Calculated electron affinity, ionisation energy and minimum direct gap for films that contain indium

The table gives electron affinity, ionisation energy and minimum direct gap for 12 films that contain indium, calculated with HSE06@PBE in GPAW 26.7.0. The structures used here had been relaxed with PBEsol.

| crystal | crystal structure | film | electron affinity (eV) | ionisation energy (eV) | minimum direct gap (eV) |
|---|---|---|---|---|---|
| CsInTe3(010) | P2_1/c | 13.3 Å | 2.8 | 4.63 | 1.849 |
| Ga2In2Sb3As(11-20) | – | 9 Å, As at the surface | 3.6 | 5.14 | 1.574 |
| InTlSe2(101) | I4/mcm | 7.8 Å | 3.4 | 5.33 | 2.196 |
| AlGaInAs3(100) | – | 8 Å, As at the surface | 3.8 | 5.36 | 1.779 |
| Ga2InAs2P(100) | Imm2 | 8.1 Å | 3.7 | 5.37 | 1.865 |
| GaInAsP(010) | Pm | 18.3 Å | 3.8 | 5.39 | 1.609 |
| InP(110) | – | 10 Å, P at the surface | 3.9 | 5.56 | 1.819 |
| Al2InAs3(11-20) | P3m1 | 8.2 Å | 3.8 | 5.60 | 2.088 |
| Ga2InP3(100) | Imm2 | 7.9 Å | 3.8 | 5.74 | 2.101 |
| Ga2InN3(110) | Cmc2_1 | 9.9 Å | 4.1 | 6.24 | 2.139 |
| Al2GaInN4(010) | Cm | 6.4 Å | 3.7 | 6.46 | 2.763 |
| AlInO3(10-10) | P6_3/mmc | 11.3 Å | 3.9 | 6.82 | 3.002 |

- Broadly, minimum direct gap rises with ionisation energy.
- An exception is InP(110). Its ionisation energy, 5.56 eV, is higher than that of InTlSe2(101), 5.33 eV, but its minimum direct gap, 1.819 eV, is smaller than the 2.196 eV of InTlSe2(101).
- InTlSe2(101) and GaInAsP(010) have nearly the same ionisation energy, 5.33 eV and 5.39 eV, but clearly different minimum direct gaps, 2.196 eV and 1.609 eV.
- Mean minimum direct gap: 2.408 eV for the 4 crystals that contain aluminium, 1.894 eV for the others.